Each of the 6 crystals of space group R3m in this table has its longitudinal speed of sound and elastic constant C33 from a PET-OMat-S calculation run in UPET.

| crystal | longitudinal speed of sound (km/s) | C33 (GPa) |
|---|---|---|
| SrZrPd2Bi2 | 3.3 | 68.07 |
| Zn5Cd2Te6S | 3.4 | 81.92 |
| In2AsP | 4.3 | 103.36 |
| In7As3P4 | 4.3 | 104.71 |
| Co7W3Mo3 | 5.6 | 444.39 |
| Zr2W2C3 | 5.9 | 419.72 |

Of all the crystals listed, Zr2W2C3 has the highest longitudinal speed of sound (5.9 km/s) and SrZrPd2Bi2 the lowest longitudinal speed of sound (3.3 km/s). Sorting the table by elastic constant C33 reveals a broad trend: crystals with a higher elastic constant C33 mostly have a higher longitudinal speed of sound too. The rule does not hold for every pair. Co7W3Mo3 has a higher elastic constant C33 than Zr2W2C3 (444.39 GPa against 419.72 GPa), yet a lower longitudinal speed of sound (5.6 km/s against 5.9 km/s).